# Listing of transverse speed of sound and mean nearest-neighbour distance for crystals of three elements

All values below come from WC calculations in SIESTA and give the transverse speed of sound and mean nearest-neighbour distance of 9 crystals of three elements.

\begin{tabular}{lrrr}
\hline
crystal & structure & transverse speed of sound (km/s) & mean nearest-neighbour distance (Å) \\
\hline
Al2InF9 & P-3m1 & 3.877 & 1.8417 \\
BaNbO3 & cubic perovskite & 3.900 & 2.2119 \\
ZnPbS2 & R-3m & 2.189 & 2.6579 \\
ZrHfN2 & P4/mmm & 3.950 & 2.2692 \\
TlCuTe2 & P-4m2 & 1.490 & 2.6681 \\
YIn2N3 & P-3m1 & 3.610 & 2.3714 \\
Zn2TeSe & R3m & 2.050 & 2.5091 \\
Mg2TeSe & R3m & 1.915 & 2.6481 \\
TlCuS2 & P-4m2 & 1.813 & 2.3725 \\
\hline
\end{tabular}

Across the table, transverse speeds of sound and mean nearest-neighbour distances mostly move in opposite directions. Compare ZnPbS2 with TlCuS2: the transverse speed of sound of ZnPbS2 is higher at 2.189 km/s (against 1.813 km/s), but its mean nearest-neighbour distance of 2.6579 Å is larger than the 2.3725 Å of TlCuS2. Another case: ZrHfN2 shows a higher transverse speed of sound than Al2InF9 does (3.950 km/s and 3.877 km/s), and still its mean nearest-neighbour distance, at 2.2692 Å, is larger than the 1.8417 Å of Al2InF9. The largest mean nearest-neighbour distance belongs to TlCuTe2 (2.6681 Å), the smallest to Al2InF9 (1.8417 Å).